Below are 9 point defects in crystals that contain silicon. Their distance to the site's neighbours and change in volume per atom come from HSE03 calculations run in the unnamed code.

```
crystal	crystal structure	defect	mean distance to neighbours (Å)	change in volume (%)
TiSi2	Fddd	25% Mg	2.782	3.67
ZnCu2SiS4	Pmn2_1	Sb-doped, cell of 32 atoms	2.496	3.34
NiSi	P2_13	In-doped, cell of 32 atoms	2.570	2.47
CoSi2	fluorite	Mg-doped, cell of 24 atoms	2.413	2.22
ZnSiP2	I-42d	10% Sn	2.480	1.81
MgSiN2	Pna2_1	Na-doped, cell of 32 atoms	2.301	1.69
Zr3Ti3SiGe2	P-62m	Bi-doped, cell of 54 atoms	2.902	1.09
SiC	P3m1	Co-doped, cell of 40 atoms	1.953	0.49
HfSi2	Cmcm	Nb-doped, cell of 30 atoms	2.749	-0.95
```

The distance to the site's neighbours ranges from 1.953 Å for Co-doped SiC up to 2.902 Å for Bi-doped Zr3Ti3SiGe2. Sorted by distance to the site's neighbours, the crystals show no clear pattern in their changes in volume per atom. A similar distance to the site's neighbours does not mean a similar change in volume per atom: TiSi2 with 25% Mg and Nb-doped HfSi2 have distances to the site's neighbours of 2.782 Å and 2.749 Å but changes in volume per atom of 3.67 % and −0.95 %.